We report the estimated Vickers hardness, density and Debye temperature of 9 crystals of space group Imm2 that contain phosphorus. Each value was calculated with MACE-MPA-0, as implemented in MACE.

| crystal | estimated Vickers hardness (GPa) | density (g/cm³) | elastic Debye temperature (K) |
|---|---|---|---|
| GaB2P3 | 8.30 | 3.6 | 534.12 |
| Al4GaP5 | 6.58 | 2.7 | 489.58 |
| Ga3AsP2 | 6.41 | 4.4 | 368.39 |
| Ga3As2P | 5.99 | 4.8 | 337.95 |
| Al3As2P | 5.88 | 3.2 | 409.93 |
| Ga3SbP2 | 5.68 | 4.6 | 329.47 |
| Al3In2As3P2 | 4.94 | 4.1 | 325.63 |
| AlIn4AsP4 | 4.51 | 4.4 | 293.75 |
| In3As2P | 3.58 | 5.1 | 235.33 |

Where the Debye temperature is higher, the estimated Vickers hardness is usually higher too. The trend does not hold for Al3As2P and Ga3AsP2. Although the Debye temperature of Al3As2P is higher (409.93 K compared with 368.39 K), its estimated Vickers hardness is lower, at 5.88 GPa against 6.41 GPa.

The Debye temperature spans from 235.33 K for In3As2P to 534.12 K for GaB2P3. Along the series Al3As2P 409.93 K, Ga3As2P 337.95 K, In3As2P 235.33 K, each step down the group lowers the Debye temperature.